**Table of effective electron mass and band gap for crystals of four elements**

For 9 crystals of four elements, we calculated the effective electron mass and band gap with PBEsol, using GPAW. The results are collected in the table below. The geometries used here come from an earlier relaxation with r2SCAN. Keep in mind that the mean atomic mass comes from the formula alone, not from the calculations.

```
crystal           electron mass (mₑ)  mean atomic mass (u)  band gap (eV)
ScInCu2O4 (C2/m)                 0.5                    44          1.176
YScInN3 (C2/m)                   0.4                    48          0.853
TaNbIn2O8 (P2)                   1.1                    53          3.170
MgCdW2O8 (P2)                    2.2                    53          2.927
SrCaHf2O6 (Imm2)                 0.6                    58          4.072
Nb2SnPb3O9 (Pm)                  1.6                    71          1.848
Ba4SnPbO8 (Cmmm)                 0.4                    72          1.832
Mg5PbTe2Se4 (Cm)                 0.5                    75          1.738
In2Au2SeS3 (C2)                  0.4                   100          1.253
```

In most cases, the crystal with the larger effective electron mass also has the larger band gap. Compare ScInCu2O4 and Ba4SnPbO8: ScInCu2O4 has a larger effective electron mass, 0.5 mₑ against 0.4 mₑ, and still its band gap of 1.176 eV is smaller than the 1.832 eV of Ba4SnPbO8.